For 15 crystals of space group R3, the shear modulus, elastic constant C11 and elastic constant C33 were computed at the PET-OMat-S level with UPET. The values are given in the table.

| crystal | shear modulus (GPa) | C11 (GPa) | C33 (GPa) |
|---|---|---|---|
| Hf3Sn3N8 | 36.57 | 189.7 | 197 |
| Co3PdPt3 | 71.62 | 299.8 | 301 |
| LaAl2BiO6 | 95.09 | 314.5 | 302 |
| SiGe | 51.78 | 146.2 | 170 |
| Co3NiSi3Ge | 89.70 | 320.0 | 311 |
| Al3Co4Si | 83.82 | 278.9 | 305 |
| SrFeSnAsO6 | 42.36 | 153.3 | 133 |
| NiIr3Si4 | 60.52 | 332.7 | 308 |
| Sc2TiBiO6 | 45.22 | 225.2 | 135 |
| LaAlFe2O6 | 66.15 | 281.1 | 236 |
| NiRu3Si4 | 83.94 | 342.9 | 350 |
| Mg2ZrSnS6 | 25.89 | 108.9 | 99 |
| Si11C | 63.13 | 183.5 | 212 |
| MnRu3Ge4 | 66.80 | 261.0 | 247 |
| Na2TaNbS6 | 13.82 | 76.0 | 39 |

The extremes of the shear modulus were 95.09 GPa for LaAl2BiO6 and 13.82 GPa for Na2TaNbS6. Crystals with a higher shear modulus mostly showed a higher elastic constant C33 as well. Against this tendency, the shear modulus of Co3PdPt3 (71.62 GPa) exceeded that of NiIr3Si4 (60.52 GPa), while the elastic constant C33 of Co3PdPt3, at 301 GPa, was lower than that of NiIr3Si4, at 308 GPa.

Calculations of this kind did not establish whether all of these crystals can be made, and some exist only on paper.